# Status of the maximum zone-centre phonon frequency without LO shift, bulk modulus and density calculations for crystals that contain aluminium

So far I have finished 15 crystals that contain aluminium. The table shows their maximum zone-centre phonon frequency without LO shift, bulk modulus and density, all calculated with SevenNet-l3i5+D3(BJ) in SevenNet.

| crystal | max. phonon at Γ, no LO shift (cm⁻¹) | bulk modulus (GPa) | density (g/cm³) |
|---|---|---|---|
| Al2GaBi3 (Imm2) | 239 | 40.8 | 6.409 |
| AlGaSbAs (R3m) | 312 | 62.7 | 4.789 |
| AlAs (wurtzite) | 363 | 73.3 | 3.717 |
| AlInSe3 (Cm) | 366 | 51.3 | 5.228 |
| Al5SbAs2P2 (Imm2) | 414 | 72.2 | 3.403 |
| Al3Ga5As4P4 (Cm) | 427 | 76.3 | 4.154 |
| Al4TeSeS2 (P3m1) | 521 | 26.4 | 3.171 |
| Y2ScAlN4 (P-42m) | 600 | 131.7 | 4.226 |
| Sc3Zn2AlO8 (R-3m) | 633 | 158.2 | 4.396 |
| ScAlO3 (R32) | 685 | 204.4 | 3.928 |
| AlInO3 (R32) | 688 | 196.8 | 5.886 |
| Al5GaN6 (P31m) | 735 | 200.2 | 3.776 |
| AlInO3 (Cm) | 759 | 113.2 | 5.631 |
| LaScAl2O6 (P-3m1) | 796 | 163.0 | 4.707 |
| KZr2AlO6 (Pmmm) | 895 | 149.5 | 3.899 |

The bulk modulus ranges from 26.4 GPa for Al4TeSeS2 to 204.4 GPa for ScAlO3. On the whole, a higher bulk modulus is mostly found in the crystals whose maximum zone-centre phonon frequency without LO shift is higher. The trend does not hold for KZr2AlO6 and ScAlO3. Although the maximum zone-centre phonon frequency without LO shift of KZr2AlO6 is higher (895 cm⁻¹ compared with 685 cm⁻¹), its bulk modulus of 149.5 GPa is lower than the 204.4 GPa of ScAlO3. Averaged over the 6 crystals that contain oxygen, the bulk modulus is 164.2 GPa. For the rest it is 81.7 GPa.